## Mean nearest-neighbour distance and minimum direct gap of sheets that contain germanium

Let's look at 7 sheets that contain germanium. We use SIESTA 5.4.2 with PBE to calculate their mean nearest-neighbour distance and minimum direct gap, and the table sums them up.

```
crystal    mean nearest-neighbour distance (Å)  minimum direct gap (eV)
GeSb2Te4                                  3.01                     0.55
GeF4                                      1.82                     4.13
Ge2SeS                                    2.51                     1.46
GeO                                       2.13                     2.10
InGeSbTe4                                 2.98                     0.70
GeSe                                      2.59                     1.28
Ge4SeS7                                   2.47                     0.60
```

Of all these crystals, GeSb2Te4 shows the smallest minimum direct gap at 0.55 eV, while GeF4 reaches 4.13 eV, the largest minimum direct gap here. When the mean nearest-neighbour distance goes up, the minimum direct gap mostly goes down. Take GeSe and Ge4SeS7. The mean nearest-neighbour distance of GeSe is larger, 2.59 Å against 2.47 Å, but its minimum direct gap, 1.28 eV, is larger than that of Ge4SeS7, 0.60 eV.